Here are the formation energies I calculated for 10 crystals of space group P-3m1 that contain selenium, using rev-vdW-DF2 as implemented in Quantum ESPRESSO. The mean atomic mass is listed only for reference, since it follows from the formula rather than from the calculations.

| crystal | formation energy (eV/atom) | mean atomic mass (u) |
|---|---|---|
| ZrWTeSe3 | -0.7068 | 107 |
| Sc2Ge2Se3S2 | -1.1189 | 60 |
| Ti3Te2Se4 | -1.0212 | 79 |
| W2TeSe3 | -0.3941 | 122 |
| Zr2TiSe6 | -1.3115 | 78 |
| PtTeSe | -0.3201 | 134 |
| TiPtSe2S2 | -0.8910 | 78 |
| HfTaSe4 | -1.0806 | 113 |
| ZrPtSe4 | -0.8914 | 100 |
| Hf2TiSe6 | -1.3066 | 98 |

The formation energy ranges from -1.3115 eV/atom for Zr2TiSe6 up to -0.3201 eV/atom for PtTeSe. The mean atomic mass follows the formation energy fairly well, in the sense that crystals whose formation energy is higher mostly have a higher mean atomic mass too. TiPtSe2S2 and HfTaSe4 go against the trend. With a formation energy of -0.8910 eV/atom, TiPtSe2S2 lies above HfTaSe4 at -1.0806 eV/atom, while its mean atomic mass is lower, at 78 u against 113 u. The mean formation energy is -0.6106 eV/atom for the 4 crystals that contain tellurium and -1.1000 eV/atom for all the others.